# Table of minimum optical phonon frequency and band gap for crystals of space group Amm2 that contain arsenic

Calculated minimum optical phonon frequency and band gap of 8 crystals of space group Amm2 that contain arsenic. Method PBE, program VASP. Mean atomic mass follows from the formula, not from the calculations.

| crystal | min. optical phonon at Γ (cm⁻¹) | mean atomic mass (u) | band gap (eV) |
|---|---|---|---|
| Ga3InAs4 | 45.72 | 78.0 | 0.000 |
| Ga4AsP3 | 71.13 | 55.8 | 1.098 |
| Al2Ga2AsP3 | 78.54 | 45.2 | 1.400 |
| Al4Sb3As | 51.07 | 68.5 | 0.422 |
| In4SbAsP2 | 33.91 | 89.7 | 0.000 |
| Al4As3P | 74.72 | 45.5 | 1.344 |
| Al4SbAsP2 | 58.92 | 45.8 | 0.513 |
| Ga4SbAsP2 | 50.24 | 67.2 | 0.000 |

Where minimum optical phonon frequency is higher, band gap is mostly larger as well. Al2Ga2AsP3 has the highest minimum optical phonon frequency (78.54 cm⁻¹), and In4SbAsP2 has the lowest minimum optical phonon frequency (33.91 cm⁻¹). Minimum optical phonon frequency falls steadily along Al4SbAsP2 58.92 cm⁻¹, Ga4SbAsP2 50.24 cm⁻¹, In4SbAsP2 33.91 cm⁻¹, where one element moves down its group. 4 crystals contain antimony. Their mean minimum optical phonon frequency is 48.53 cm⁻¹, that of the others 67.53 cm⁻¹. PBE band gaps typically fall short of measured ones. The calculations leave open whether every crystal here can be made. Some are known only on paper.